Band gaps of crystals of space group Pmn2_1

VASP 6.6.1 calculations with TPSS supplied the band gaps of the 7 crystals of space group Pmn2_1 tabulated below. The crystal structures had been relaxed with PBEsol before these calculations. The column of mean atomic masses is taken from the formulas and not from the calculations.

<table>
<tr><th>crystal</th><th>band gap (eV)</th><th>mean atomic mass (u)</th></tr>
<tr><td>LaYSc2O6</td><td>4.40</td><td>41.37</td></tr>
<tr><td>CoPdSiGe</td><td>0.00</td><td>66.52</td></tr>
<tr><td>InHO2</td><td>2.17</td><td>36.96</td></tr>
<tr><td>GaHO2</td><td>3.56</td><td>25.68</td></tr>
<tr><td>PtIrSi2</td><td>0.00</td><td>110.87</td></tr>
<tr><td>AlSbAsP</td><td>0.00</td><td>63.66</td></tr>
<tr><td>AlHO2</td><td>6.24</td><td>15.00</td></tr>
</table>

Crystals with a larger band gap tend to have a lower mean atomic mass. LaYSc2O6 runs against this tendency: its band gap of 4.40 eV is larger than that of InHO2 (2.17 eV), yet its mean atomic mass, 41.37 u, is higher than the 36.96 u of InHO2. A mean band gap of 4.09 eV holds for the 4 crystals that contain oxygen. For the remaining crystals it is 0.00 eV. Replacing one element by the next in its group lowers the band gap at each step: AlHO2 6.24 eV, GaHO2 3.56 eV, InHO2 2.17 eV.